For 10 crystals of three elements, the Fermi velocity and density of states near the Fermi level were calculated with optB88-vdW in CP2K 2026.2 and collected in the table below. The crystal structures had been relaxed beforehand with PBE. Unlike the other columns, the mean atomic mass was derived from the formula rather than calculated.

```
crystal  structure  mean atomic mass (u)  mean Fermi velocity (×10⁵ m/s)  DOS within 0.2 eV of the Fermi level (states/eV per atom)
HfRuN2       P-6m2                    77                           2.720                                                      0.700
HfVN2        P-6m2                    64                           3.143                                                      0.459
Hf2CuPt     P4/mmm                   154                           3.528                                                      0.753
Ti2CN        P-3m1                    30                           3.751                                                      0.422
HfNbN2       P-6m2                    75                           4.507                                                      0.348
WMoC           R3m                    97                           5.618                                                      0.508
Ti2CN       P4/mmm                    30                           5.815                                                      0.326
ZnNiCu2     P4/mmm                    63                           6.375                                                      0.282
TiTaC2      P4/mmm                    63                           6.680                                                      0.303
Ga2SbP        R-3m                    73                           9.015                                                      0.447
```

The crystals with the higher mean atomic mass generally also had the higher density of states near the Fermi level. Compared with HfVN2, HfNbN2 had a higher mean atomic mass, 75 u against 64 u, but a lower density of states near the Fermi level, 0.348 states/eV per atom against 0.459 states/eV per atom, contrary to the tendency. Hf2CuPt showed the highest density of states near the Fermi level in the table (0.753 states/eV per atom), while the lowest density of states near the Fermi level, 0.282 states/eV per atom, was found for ZnNiCu2.